Calculated density of states near the Fermi level and outward shift of the neighbours for point defects in crystals that contain molybdenum

The table below lists the density of states near the Fermi level and outward shift of the neighbours of 7 point defects in crystals that contain molybdenum, all calculated with PBEsol in the unnamed plane-wave code.

```
crystal     crystal structure                                                                         defect  DOS within 0.4 eV of the Fermi level (states/eV per atom)  mean outward shift of neighbours (Å)
TiNb2MoSi8               C222                                                   Nb vacancy, cell of 23 atoms                                                      0.345                                 -0.08
Ta2Mo2AsP3                 Cm                                     Mo vacancy (site 1 of 2), cell of 23 atoms                                                      0.336                                 -0.07
Al8NiCuMo2             P4/mmm                    Cu-on-Mo antisite (next to 8 Al and 2 Cu), cell of 24 atoms                                                      0.352                                 -0.01
Sr2TiMoO6                I4/m                                      O vacancy (site 1 of 2), cell of 29 atoms                                                      0.391                                  0.01
RuMo                  WC type  Mo-on-Ru antisite, +1.2% biaxial strain in the (0001) plane, cell of 36 atoms                                                      1.007                                  0.02
W3Mo2N5                    Cm                                      W vacancy (site 3 of 3), cell of 29 atoms                                                      0.444                                  0.06
TaV2MoC4                 C2/m                       C vacancy (next to 1 Mo, 2 Ta and 3 V), cell of 31 atoms                                                      0.496                                  0.11
```

In most rows, the density of states near the Fermi level is higher when the outward shift of the neighbours is larger. This is a tendency rather than a strict rule. Compare the Mo vacancy in Ta2Mo2AsP3 and the Nb vacancy in TiNb2MoSi8. The Mo vacancy in Ta2Mo2AsP3 has the larger outward shift of the neighbours, -0.07 Å against -0.08 Å. But its density of states near the Fermi level, 0.336 states/eV per atom, is lower than the 0.345 states/eV per atom of the Nb vacancy in TiNb2MoSi8. If we sort by density of states near the Fermi level, the Mo-on-Ru antisite in RuMo comes out on top with 1.007 states/eV per atom and the Mo vacancy in Ta2Mo2AsP3 ends up last with 0.336 states/eV per atom.